Computed substitution energy and change in volume per atom of selected phosphorus-doped crystals

For 17 phosphorus-doped crystals, the substitution energy and change in volume per atom given below were obtained from MACE-MPA-0 calculations performed in MACE 0.3.16.

| crystal | crystal structure | defect | substitution energy (eV) | change in volume (%) |
|---|---|---|---|---|
| LiTaO3 | R3c | P-doped, cell of 40 atoms | 8.045 | 4.472 |
| SiGe | zinc blende | P-doped, cell of 32 atoms | -0.088 | -0.694 |
| TaSiC2 | P-4m2 | P-doped, cell of 32 atoms | 0.029 | 2.903 |
| MoSi3C4 | Cm | P-doped, cell of 32 atoms | 1.211 | -0.799 |
| Ti3SiC2 | P6_3/mmc | P-doped, cell of 48 atoms | 1.163 | 1.703 |
| HfTa2C3 | Immm | P-doped, cell of 30 atoms | 1.185 | 2.305 |
| Si2N2O | Cmc2_1 | P-doped, cell of 30 atoms | 6.323 | 1.375 |
| Si5Ge3 | P3m1 | P-doped, cell of 32 atoms | -0.208 | -1.113 |
| C | P6_3/mmc | P-doped, cell of 48 atoms | 3.624 | 2.445 |
| Zr2N | P4_2/mnm | P-doped, cell of 24 atoms | 1.844 | 3.920 |
| Ge | diamond | P-doped, cell of 32 atoms | 0.065 | -0.919 |
| Hf5Te4 | I4/m | P-doped, cell of 27 atoms | -0.592 | -1.175 |
| Ta4N5 | I4/m | P-doped, cell of 36 atoms | 1.287 | 1.655 |
| Ti4C3N | R-3m | P-doped, cell of 32 atoms | 2.805 | 3.247 |
| ZrO2 | P4_2/nmc | P-doped, cell of 24 atoms | 7.589 | 5.969 |
| GeSn | P-3m1 | P-doped, cell of 36 atoms | 0.305 | -0.118 |
| Si7Ge | Cm | P-doped, cell of 32 atoms | -0.092 | -0.891 |

Among the entries, the largest change in volume per atom belongs to P-doped ZrO2, at 5.969 %, and the smallest to P-doped Hf5Te4, at -1.175 %. A higher substitution energy generally goes with a larger change in volume per atom in this set.

P-doped MoSi3C4 and P-doped TaSiC2 run counter to this trend. The substitution energy is 1.211 eV for P-doped MoSi3C4 and 0.029 eV for P-doped TaSiC2, whereas the change in volume per atom is -0.799 % and 2.903 %, so that the change in volume per atom of P-doped MoSi3C4 is smaller despite its higher substitution energy. The mean change in volume per atom is -0.747 % among the 5 crystals that contain germanium and 2.335 % among the remainder.

The energies given are for neutral defects, where atoms are exchanged with the pure elements.